## Crystals that contain sodium: band gaps

Below you find the band gaps of 16 crystals that contain sodium. None of these values were measured. They were calculated with LDA in GPAW. All structures had been relaxed in advance. That relaxation used PBEsol, a different method. The column with the mean atomic mass needs no calculation. You can get it from the formula alone.

| crystal | mean atomic mass (u) | band gap (eV) |
|---|---|---|
| NaF (rock salt) | 21.0 | 5.98 |
| NaCNO (R3m) | 16.3 | 4.18 |
| NaC (I4_1/acd) | 17.5 | 3.21 |
| Na8Tl2Br2Cl7F (Pm) | 51.0 | 2.94 |
| NaSbO3 (R-3) | 38.5 | 2.73 |
| KNaTa2O6 (Amm2) | 52.0 | 2.11 |
| Na2TeO4 (Cmcm) | 33.9 | 2.07 |
| Na3SbS4 (I-43m) | 39.9 | 1.68 |
| NaInCl4 (R-3m) | 46.6 | 1.59 |
| Na3LiS4 (P-3m1) | 25.5 | 1.15 |
| NaCaSb (P4/nmm) | 61.6 | 0.91 |
| NaZn2 (P6/mmm) | 51.2 | 0.00 |
| NaGe3 (Cu3Au type) | 60.2 | 0.00 |
| NaLiIr2O6 (R3) | 51.0 | 0.00 |
| NaAlTe2 (P3m1) | 76.3 | 0.00 |
| Na2FeSnS4 (I-42m) | 43.6 | 0.00 |

The band gap and the mean atomic mass tend to move in opposite directions. Where the band gap is larger, the mean atomic mass is usually lower. A few crystals may not follow this. Here is one exception. The band gap of Na8Tl2Br2Cl7F is 2.94 eV, and that of Na3LiS4 is 1.15 eV. So Na8Tl2Br2Cl7F has the larger band gap. But the mean atomic mass of Na8Tl2Br2Cl7F is higher: 51.0 u, compared with 25.5 u for Na3LiS4.

A measured band gap is usually larger than one calculated with LDA.